# Survey of crystals of space group P-42m: formation energy and maximum zone-centre phonon frequency without LO shift

Each of the 9 crystals of space group P-42m in the table has its formation energy and maximum zone-centre phonon frequency without LO shift from a calculation with PET-OMat-S, run in UPET.

| crystal | formation energy (eV/atom) | max. phonon at Γ, no LO shift (cm⁻¹) |
|---|---|---|
| Cd3Hg3P4 | 0.29 | 234.8 |
| GeSnPb6 | 0.26 | 157.8 |
| MgZn5Sb4 | 0.06 | 216.7 |
| Mg2CdCu3Sb4 | 0.05 | 219.7 |
| Mg3Cd3Sb4 | -0.05 | 230.5 |
| Mg3Cd3As4 | -0.18 | 278.8 |
| Mg3Cd3P4 | -0.18 | 322.6 |
| Mg3Zn3As4 | -0.20 | 316.7 |
| Al5Ga2InN8 | -1.00 | 771.9 |

As a rule, though not without exceptions, a higher maximum zone-centre phonon frequency without LO shift goes with a lower formation energy in this table. Compare Cd3Hg3P4 with MgZn5Sb4: a higher maximum zone-centre phonon frequency without LO shift for Cd3Hg3P4 (234.8 cm⁻¹ against 216.7 cm⁻¹) comes with a higher formation energy (0.29 eV/atom against 0.06 eV/atom). The highest formation energy belongs to Cd3Hg3P4 (0.29 eV/atom), the lowest formation energy to Al5Ga2InN8 (-1.00 eV/atom).